# Minimum direct gap and mean nearest-neighbour distance of crystals with the Heusler structure from calculation

We calculated the minimum direct gap and mean nearest-neighbour distance of 6 crystals with the Heusler structure with r2SCAN as implemented in VASP, and the table that follows reports the values obtained. The mean atomic mass listed for each crystal follows from its formula alone and does not come from the calculations.

\begin{tabular}{lrrr}
\hline
crystal & minimum direct gap (eV) & mean atomic mass (u) & mean nearest-neighbour distance (Å) \\
\hline
TiRu2Sn & 0.250 & 92.2 & 2.71 \\
Li2TlSb & 0.543 & 85.0 & 3.05 \\
Ca2AuP & 0.749 & 77.0 & 3.09 \\
Sr2AuSb & 1.051 & 123.5 & 3.42 \\
CsK2P & 1.786 & 60.5 & 3.52 \\
Ba2AuSb & 1.240 & 148.3 & 3.58 \\
\hline
\end{tabular}

The mean nearest-neighbour distance of Ba2AuSb, 3.58 Å, is the largest in the set, whereas that of TiRu2Sn, 2.71 Å, is the smallest. A general tendency emerges from the data, in that a larger mean nearest-neighbour distance is usually found in crystals with a larger minimum direct gap. Not all crystals follow the trend, as CsK2P and Ba2AuSb show. The minimum direct gap is larger for CsK2P (1.786 eV versus 1.240 eV), but the mean nearest-neighbour distance of CsK2P, 3.52 Å, is smaller than that of Ba2AuSb, 3.58 Å.